# Calculated lattice parameter c, effective hole mass and mean nearest-neighbour distance for crystals of space group Pca2_1

We calculated lattice parameter c, effective hole mass and mean nearest-neighbour distance for 8 crystals of space group Pca2_1. All values come from r2SCAN calculations carried out in VASP.

```json
[
  {"crystal": "CdHgS2", "c (Å)": 6.8208, "hole mass (mₑ)": 0.2, "mean nearest-neighbour distance (Å)": 2.5516},
  {"crystal": "HfS2", "c (Å)": 6.1375, "hole mass (mₑ)": 0.4, "mean nearest-neighbour distance (Å)": 2.5186},
  {"crystal": "HfO2", "c (Å)": 5.0364, "hole mass (mₑ)": 1.9, "mean nearest-neighbour distance (Å)": 2.0523},
  {"crystal": "AlBN2", "c (Å)": 4.4438, "hole mass (mₑ)": 0.6, "mean nearest-neighbour distance (Å)": 1.6656},
  {"crystal": "ZrSe2", "c (Å)": 6.4833, "hole mass (mₑ)": 0.3, "mean nearest-neighbour distance (Å)": 2.6563},
  {"crystal": "ZrO2", "c (Å)": 5.0998, "hole mass (mₑ)": 1.9, "mean nearest-neighbour distance (Å)": 2.0705},
  {"crystal": "ZrS2", "c (Å)": 6.1772, "hole mass (mₑ)": 0.4, "mean nearest-neighbour distance (Å)": 2.5398},
  {"crystal": "HfSe2", "c (Å)": 6.4541, "hole mass (mₑ)": 0.3, "mean nearest-neighbour distance (Å)": 2.6372}
]
```

Among these crystals, ZrSe2 has the largest mean nearest-neighbour distance, 2.6563 Å, and AlBN2 has the smallest, 1.6656 Å. In most pairs of crystals, the one with the larger lattice parameter c also has the larger mean nearest-neighbour distance. The tendency does not hold for CdHgS2 and ZrSe2. Although the lattice parameter c of CdHgS2 is larger (6.8208 Å compared with 6.4833 Å), its mean nearest-neighbour distance of 2.5516 Å is smaller than the 2.6563 Å of ZrSe2. In the series HfO2 2.0523 Å, HfS2 2.5186 Å, HfSe2 2.6372 Å, only one element changes, moving down a group of the periodic table, and the mean nearest-neighbour distance rises at each step.